### Minimum optical phonon frequency, elastic constant C33 and volume per atom of crystals of space group R3, calculated values

The following table gives the minimum optical phonon frequency, elastic constant C33 and volume per atom for 12 crystals of space group R3. These values come from MACE-MPA-0 calculations carried out in MACE.

| crystal | min. optical phonon at Γ (cm⁻¹) | C33 (GPa) | volume per atom (Å³) |
|---|---|---|---|
| Co3RhSi4 | 137.7 | 430 | 11.45 |
| Si3Ge3N8 | 168.0 | 428 | 10.73 |
| Cr3ReSi4 | 135.6 | 379 | 12.96 |
| Li2TaAsO6 | 173.1 | 294 | 9.96 |
| Ti2ZnCuO6 | 105.4 | 231 | 10.59 |
| TiRu2BiO6 | 88.6 | 206 | 11.84 |
| Fe3MoGe4 | 90.1 | 196 | 13.56 |
| MgZn5O6 | 98.5 | 195 | 12.36 |
| NiSnBi2O6 | 84.0 | 138 | 13.52 |
| Li2BiSbO6 | 103.2 | 88 | 12.35 |
| GaIn6Sb7 | 48.3 | 79 | 35.11 |
| InSnPS6 | 90.8 | 71 | 21.27 |

Where the minimum optical phonon frequency is higher, the volume per atom is usually smaller. Compared with TiRu2BiO6, Cr3ReSi4 has a higher minimum optical phonon frequency (135.6 cm⁻¹ against 88.6 cm⁻¹) but a larger volume per atom (12.96 Å³ against 11.84 Å³), contrary to the trend.

A second exception is found for Co3RhSi4 and Ti2ZnCuO6. Co3RhSi4 has the higher minimum optical phonon frequency of the two (137.7 cm⁻¹ against 105.4 cm⁻¹), yet its volume per atom is larger than that of Ti2ZnCuO6 (11.45 Å³ against 10.59 Å³). Separating the 3 crystals that contain silicon from the rest gives a mean minimum optical phonon frequency of 147.1 cm⁻¹ for this group and 98.0 cm⁻¹ for the remainder.